**Point defects in crystals that contain nickel: density of states near the Fermi level and distance to the site's neighbours**

Calculated values (PBEsol, Quantum ESPRESSO) of the density of states near the Fermi level and distance to the site's neighbours are listed for 7 point defects in crystals that contain nickel.

```json
[
  {"crystal": "InFeNi6", "crystal structure": "P4/mmm", "defect": "16.7% Co", "DOS within 0.4 eV of the Fermi level (states/eV per atom)": 0.96, "mean distance to neighbours (Å)": 2.594},
  {"crystal": "ZrNi2", "crystal structure": "cubic Laves", "defect": "12.5% Sc", "DOS within 0.4 eV of the Fermi level (states/eV per atom)": 0.96, "mean distance to neighbours (Å)": 2.874},
  {"crystal": "Ni2Cu3", "crystal structure": "R-3m", "defect": "25% Pt", "DOS within 0.4 eV of the Fermi level (states/eV per atom)": 0.80, "mean distance to neighbours (Å)": 2.614},
  {"crystal": "MnFeNi6", "crystal structure": "P4/mmm", "defect": "16.7% Li, −2% biaxial strain in the (001) plane", "DOS within 0.4 eV of the Fermi level (states/eV per atom)": 0.76, "mean distance to neighbours (Å)": 2.480},
  {"crystal": "TiCo2NiSi2", "crystal structure": "Pmc2_1", "defect": "25% Al", "DOS within 0.4 eV of the Fermi level (states/eV per atom)": 0.67, "mean distance to neighbours (Å)": 2.570},
  {"crystal": "AlNi", "crystal structure": "Cmmm", "defect": "25% Pd, −2% biaxial strain in the (110) plane", "DOS within 0.4 eV of the Fermi level (states/eV per atom)": 0.39, "mean distance to neighbours (Å)": 2.496},
  {"crystal": "CoNi2PtSi4", "crystal structure": "P2_1/m", "defect": "12.5% Zn", "DOS within 0.4 eV of the Fermi level (states/eV per atom)": 0.32, "mean distance to neighbours (Å)": 2.528}
]
```

Crystals with a higher density of states near the Fermi level mostly have a larger distance to the site's neighbours as well. MnFeNi6 with 16.7% Li and CoNi2PtSi4 with 12.5% Zn go against this. MnFeNi6 with 16.7% Li has the higher density of states near the Fermi level (0.76 states/eV per atom against 0.32 states/eV per atom), yet its distance to the site's neighbours is smaller: 2.480 Å against 2.528 Å. The distance to the site's neighbours is largest for ZrNi2 with 12.5% Sc (2.874 Å) and smallest for MnFeNi6 with 16.7% Li (2.480 Å).